For 16 crystals that contain silicon, the Young's modulus, Debye temperature and Poisson's ratio were calculated with MACE-MPA-0 using MACE, and the results are collected in the following table.

| crystal | structure | Young's modulus (GPa) | elastic Debye temperature (K) | Poisson's ratio |
|---|---|---|---|---|
| Ni4Si3Ge | Pm | 183.5 | 471.24 | 0.3050 |
| Si4Ge4PbC | Imm2 | 72.5 | 284.92 | 0.3279 |
| Co2Pt2Si3Ge | Pm | 210.5 | 391.98 | 0.3041 |
| MgSc2Si2O8 | P-3c1 | 75.7 | 440.59 | 0.3679 |
| CaLi2Si | Pm-3m | 42.1 | 380.33 | 0.2815 |
| SiSnSe4 | Fmm2 | 22.2 | 156.56 | 0.2491 |
| IrSi | P2_13 | 307.9 | 409.21 | 0.3202 |
| Si3Sn3Pb4 | Cm | 30.6 | 137.84 | 0.3711 |
| ZrFe6SiGe5 | P-6m2 | 222.7 | 471.39 | 0.2506 |
| FePtSiGe | P2_1 | 104.0 | 267.21 | 0.3452 |
| Ni3Pt5Si8Ge8 | I4/mmm | 84.4 | 254.08 | 0.3960 |
| ZrPdSi | P-62m | 200.0 | 418.76 | 0.2809 |
| Mg3ZnSi4O12 | C2 | 134.8 | 600.38 | 0.2523 |
| Ba2SiGe | Amm2 | 41.1 | 190.77 | 0.2690 |
| RbGaSiO4 | P6_3 | 88.2 | 406.61 | 0.2589 |
| W2Mo2Si5Ge3 | Amm2 | 397.6 | 583.27 | 0.2054 |

The Debye temperature ranges from 137.84 K for Si3Sn3Pb4 to 600.38 K for Mg3ZnSi4O12. On the whole, the Young's modulus follows the Debye temperature, with crystals of higher Debye temperature mostly showing a higher Young's modulus. The trend does not hold for every pair. For Mg3ZnSi4O12 the Debye temperature is 600.38 K, higher than the 409.21 K of IrSi, but the Young's modulus of Mg3ZnSi4O12 is 134.8 GPa, which is lower than the 307.9 GPa found for IrSi.

Some of these crystals exist only on paper, and calculations of this kind do not reveal whether they can be made.